This section collects density and lattice parameter a for 6 crystals of space group I-4m2 that contain antimony. The values are results of WC calculations carried out with Quantum ESPRESSO. The mean atomic mass requires no calculation of the crystal. It is obtained from the formula alone.

| crystal | density (g/cm³) | mean atomic mass (u) | a (Å) |
|---|---|---|---|
| GeBiSbTe4 | 6.81 | 131 | 6.084 |
| GeBiSbSe4 | 6.46 | 103 | 5.714 |
| GeBiSbS4 | 5.38 | 76 | 5.489 |
| AlSb | 5.42 | 74 | 5.417 |
| In3Sb2P | 5.46 | 103 | 4.464 |
| Ga3SbP2 | 4.80 | 65 | 4.005 |

The density and the lattice parameter a tend to rise together: a higher density usually comes with a larger lattice parameter a. Against this trend, In3Sb2P has a higher density than GeBiSbS4 (5.46 g/cm³ versus 5.38 g/cm³), and still the lattice parameter a of In3Sb2P is smaller: 4.464 Å against 5.489 Å. For GeBiSbS4 5.489 Å, GeBiSbSe4 5.714 Å, GeBiSbTe4 6.084 Å, where a single element is exchanged for heavier members of its group, each step raises the lattice parameter a.